**Mean nearest-neighbour distance, surface energy and density of states near the Fermi level of films with (11-20) faces**

For 15 films with (11-20) faces, the mean nearest-neighbour distance, surface energy and density of states near the Fermi level were calculated with PBEsol. The calculations were done in Quantum ESPRESSO. The table shows the results.

| crystal | crystal structure | film | mean nearest-neighbour distance (Å) | surface energy (J/m²) | DOS within 0.2 eV of the Fermi level (states/eV per atom) |
|---|---|---|---|---|---|
| Y(11-20) | hcp | 9.0 Å | 3.42 | 1.119 | 1.97 |
| ZrHf2CN(11-20) | R3m | 4.9 Å | 2.11 | 2.816 | 0.91 |
| TiNbCN(11-20) | P3m1 | 4.4 Å | 2.03 | 2.720 | 0.78 |
| NbVN2(11-20) | P3m1 | 9.2 Å | 1.88 | 1.702 | 0.73 |
| TiNbN2(11-20) | P-6m2 | 8.7 Å | 2.07 | 2.906 | 0.66 |
| TaNbCN(11-20) | R3m | 4.7 Å | 2.13 | 3.131 | 0.61 |
| NbP(11-20) | WC type | 9.9 Å | 2.48 | 2.632 | 0.54 |
| NiCuSb2(11-20) | P-3m1 | 4.0 Å | 2.47 | 0.883 | 0.50 |
| TiNiSi4(11-20) | R-3m | 7.3 Å | 2.32 | 1.644 | 0.48 |
| Cd2NF(11-20) | R-3m | 5.2 Å | 2.25 | 1.062 | 0.48 |
| NbMoN2(11-20) | P-6m2 | 5.9 Å | 2.06 | 2.043 | 0.46 |
| MoB2(11-20) | R-3m | 6.0 Å | 1.88 | 3.333 | 0.45 |
| ZrNbCN(11-20) | R3m | 8.0 Å | 2.12 | 3.072 | 0.42 |
| ScTaN2(11-20) | P6_3/mmc | 7.6 Å | 2.09 | 3.191 | 0.38 |
| BaSi2(11-20) | P6/mmm | 8.2 Å | 2.72 | 0.513 | 0.30 |

I could not find a clear trend between the surface energy and the density of states near the Fermi level in this table. Y(11-20) has a density of states near the Fermi level of 1.97 states/eV per atom. This is the highest density of states near the Fermi level in the table. BaSi2(11-20) has the lowest density of states near the Fermi level, at 0.30 states/eV per atom.